Crystals of two elements and their mean nearest-neighbour distance and density

Listed here are 13 crystals of two elements together with their mean nearest-neighbour distance and density. The calculations used optB88-vdW as implemented in Quantum ESPRESSO 7.5. Mean atomic masses come straight from the formulas, not from the calculations.

| crystal | mean atomic mass (u) | mean nearest-neighbour distance (Å) | density (g/cm³) |
|---|---|---|---|
| CuO (P4_2/mmc) | 39.8 | 1.9529 | 5.96 |
| WN (WC type) | 98.9 | 2.2053 | 15.82 |
| CuSe (P4_2/mmc) | 71.3 | 2.4245 | 5.56 |
| CoSe (NiAs type) | 69.0 | 2.4577 | 7.78 |
| HfS2 (CdI2 type) | 80.9 | 2.5511 | 5.98 |
| MoAs (NiAs type) | 85.4 | 2.5644 | 8.66 |
| WSi2 (I4/mmm) | 80.0 | 2.6151 | 9.57 |
| CuAu3 (Cmmm) | 163.6 | 2.8340 | 16.32 |
| HfW2 (cubic Laves) | 182.1 | 2.8426 | 16.51 |
| Li3Bi (Fm-3m) | 57.4 | 2.9038 | 5.06 |
| AgAu3 (Cmmm) | 174.7 | 2.9279 | 16.25 |
| Na3Bi (Fm-3m) | 69.5 | 3.2952 | 4.19 |
| K3Bi (Fm-3m) | 81.6 | 3.7000 | 3.47 |

At the top of the range in density stands HfW2 with 16.51 g/cm³. At the bottom stands K3Bi with 3.47 g/cm³. Crystals with a higher density mostly have a higher mean atomic mass as well. The trend does not hold for CoSe and K3Bi. Although the density of CoSe is higher (7.78 g/cm³ versus 3.47 g/cm³), its mean atomic mass is lower (69.0 u versus 81.6 u). More space per atom accounts for the difference. With 38.99 Å³ per atom against 14.71 Å³ for CoSe, K3Bi ends up less dense, although its atoms are heavier. In Li3Bi 5.06 g/cm³, Na3Bi 4.19 g/cm³, K3Bi 3.47 g/cm³, only one element changes, going down a group, and the density decreases every time. The 3 crystals that contain bismuth have a mean density of 4.24 g/cm³, the others one of 10.84 g/cm³.